### Hydrogen interstitials in crystals that contain molybdenum: defect formation energy, density of states near the Fermi level and maximum shift of a host atom

Values of defect formation energy, density of states near the Fermi level and maximum shift of a host atom are given for 10 hydrogen interstitials in crystals that contain molybdenum. All were obtained from PBE calculations performed with the unnamed code.

| crystal | crystal structure | defect | defect formation energy (eV) | DOS within 0.4 eV of the Fermi level (states/eV per atom) | max. shift of a host atom (Å) |
|---|---|---|---|---|---|
| TiMo7N8 | P3m1 | H interstitial, cell of 33 atoms | 1.903 | 0.44 | 0.10 |
| WMoN2 | Pmm2 | H interstitial, cell of 33 atoms | 1.573 | 0.49 | 0.18 |
| W3MoSi8 | C2/m | H interstitial, cell of 37 atoms | 1.414 | 0.15 | 0.15 |
| Mo3B2 | P4/mbm | H interstitial, cell of 31 atoms | 0.942 | 0.53 | 0.08 |
| NbMo2CN2 | P3m1 | H interstitial, cell of 25 atoms | 0.873 | 0.33 | 0.04 |
| WMo | Cmmm | H interstitial, cell of 33 atoms | 0.706 | 0.58 | 0.07 |
| W5Mo2C7 | Cm | H interstitial, cell of 43 atoms | 0.704 | 0.15 | 0.07 |
| Mo | bcc | H interstitial, cell of 33 atoms | 0.626 | 0.66 | 0.08 |
| WMoC | I-4m2 | H interstitial, cell of 31 atoms | 0.054 | 0.42 | 0.04 |
| TaMoC2 | P-6m2 | H interstitial, cell of 37 atoms | -0.110 | 0.46 | 0.06 |

The defect formation energy is highest for the H interstitial in TiMo7N8, at 1.903 eV, and lowest for the H interstitial in TaMoC2, at -0.110 eV. Crystals with a higher defect formation energy generally have a larger maximum shift of a host atom as well. The H interstitial in NbMo2CN2 and the H interstitial in Mo are one exception. The H interstitial in NbMo2CN2 has the higher defect formation energy of the two, 0.873 eV compared with 0.626 eV, while its maximum shift of a host atom, 0.04 Å, is smaller than that of the H interstitial in Mo, 0.08 Å. For the 3 crystals that contain nitrogen, the defect formation energy averages 1.450 eV. The remaining crystals average 0.619 eV. Defect energies are stated for neutral defects, with the pure elements as the reservoir for atoms added or removed.